**Calculated maximum zone-centre phonon frequency without LO shift, formation energy and shear modulus of crystals that contain nitrogen**

For this exercise we computed the maximum zone-centre phonon frequency without LO shift, formation energy and shear modulus of 11 crystals that contain nitrogen with HSE06, using the unnamed code, and collected the results in the following table.

```
crystal   structure  max. phonon at Γ, no LO shift (cm⁻¹)  formation energy (eV/atom)  shear modulus (GPa)
ZnWN2      P6_3/mmc                                   772                     -0.3147                  136
Hf2AlN         R-3m                                   546                     -1.0604                   99
Ti3N         P6_322                                   597                     -1.0761                   84
Zr3C2N       I4/mmm                                   617                     -1.3411                  196
MgHfN2         P3m1                                   697                     -1.4279                   77
La2TaN3O       Immm                                   658                     -1.8637                  104
LuTaN2     P6_3/mmc                                   696                     -1.6117                  202
Zr2N2O       I4/mmm                                   758                     -2.2653                   43
WMoN2          P3m1                                   757                      0.0145                   85
Au3N      ReO3 type                                   469                      0.8676                   28
ZrCdN2         P3m1                                   659                     -0.7980                   66
```

A plot of the formation energy against the shear modulus would show the points scattered without a clear trend. As for the shear modulus, the two ends of the range are marked by LuTaN2 with 202 GPa and by Au3N with 28 GPa.